**Crystals that contain gallium: band gaps**

The table lists band gaps for 16 crystals that contain gallium, calculated with vdW-DF in SIESTA. All crystal structures had first been relaxed with PBEsol. The mean atomic mass is derived from the formula alone.

```
crystal              mean atomic mass (u)  band gap (eV)
Ga4Te2SeS (Cm)                         81           0.54
Ga2Pd3PtGe2 (Pm)                      100           0.00
YSc3Ga3In2P9 (P31m)                    52           0.00
AlGa3In2Sb5As (Cm)                     96           0.00
AlGaIn2P4 (Cm)                         56           1.39
AlGa3In2As6 (Cm)                       76           0.33
Sc2Al2GaInN6 (C2)                      34           1.86
GaInSbAs (Cm)                          95           0.00
AlGa3In2Sb6 (Cm)                      100           0.00
AlGaIn2As4 (Cm)                        78           0.38
AlGa3In2Sb4As2 (Cm)                    92           0.00
LaAl2Ga5O12 (R3)                       37           2.77
Sc3Ga2N5 (I4/mmm)                      34           0.33
InGaZnO4 (R3m)                         45           1.52
BaGaBCl2O3 (P6_3/m)                    42           4.50
Ga2InBN4 (Pm)                          40           1.53
```

As band gap rises, mean atomic mass mostly falls. Compare InGaZnO4 with Sc3Ga2N5. With 1.52 eV, InGaZnO4 has the larger band gap (against 0.33 eV), yet its mean atomic mass of 45 u is higher than the 34 u of Sc3Ga2N5. The 3 crystals that contain oxygen have a mean band gap of 2.93 eV. The others average 0.49 eV.